Below you'll find 6 crystals of space group P-43n with their band gaps. These are calculated values. The method was PBEsol, run in Quantum ESPRESSO. Mean atomic mass needs no calculation here. The formula alone gives it.

```
crystal  mean atomic mass (u)  band gap (eV)
Li3SbO4                 25.82           2.35
Na3SbO4                 31.84           2.34
K3SbO4                  37.88           2.73
Ag3AsO4                 57.82           0.00
Ag3SbO4                 63.67           0.00
Au3SbO4                 97.08           0.00
```

- Band gap and mean atomic mass mostly move in opposite directions. Where the band gap is larger, the mean atomic mass is usually lower.
- K3SbO4 and Li3SbO4 go against this. K3SbO4 has the larger band gap, 2.73 eV against 2.35 eV. Yet its mean atomic mass is higher, 37.88 u against 25.82 u.
- In the series Li3SbO4 2.35 eV, Na3SbO4 2.34 eV, K3SbO4 2.73 eV, one element moves down its group. The band gap goes up at some steps and down at others.